**Computed density of states near the Fermi level and work function for a set of films that contain copper**

Calculated values (PBEsol, VASP 6.6.1) of the density of states near the Fermi level and work function are tabulated for 14 films that contain copper. The crystal structures had been relaxed beforehand with PBE.

| crystal | crystal structure | film | DOS within 0.2 eV of the Fermi level (states/eV per atom) | work function (eV) |
|---|---|---|---|---|
| CuO(101) | P4_2/mmc | 10.2 Å | 0.62 | 5.53 |
| FeCuSe2(11-20) | P3m1 | 3.9 Å | 1.00 | 5.15 |
| NiCuRu(110) | I4mm | 9.1 Å | 1.47 | 4.82 |
| Al2CuIr(110) | Cmme | 10.8 Å | 0.32 | 4.81 |
| Al2NiCu(110) | P4/mmm | 6.2 Å | 0.42 | 4.71 |
| TiNiCu(110) | I4mm | 6.6 Å | 0.78 | 4.55 |
| Cu3Sn(0001) | P6_3/mmc | 8.6 Å | 0.28 | 4.51 |
| AlCu3(001) | Pmmn | 13.7 Å | 0.30 | 4.50 |
| CuAuSnBi(11-20) | P3m1 | 8.9 Å | 0.44 | 4.46 |
| CuRu3(11-20) | P-6m2 | 8.1 Å | 1.19 | 4.45 |
| Al4CuRu(11-20) | R-3m | 6.2 Å | 0.65 | 4.41 |
| Al6CuPt2(10-10) | P-3m1 | 10.8 Å | 0.41 | 4.36 |
| Al2Cu(110) | Immm | 11.3 Å | 0.36 | 4.08 |
| BaGaCu2(11-20) | R-3m | 8.7 Å | 0.71 | 3.11 |

The density of states near the Fermi level does not follow the work function in any clear way here. Similar work function, different density of states near the Fermi level: CuRu3(11-20) has 4.45 eV and 1.19 states/eV per atom, Al4CuRu(11-20) has 4.41 eV and 0.65 states/eV per atom.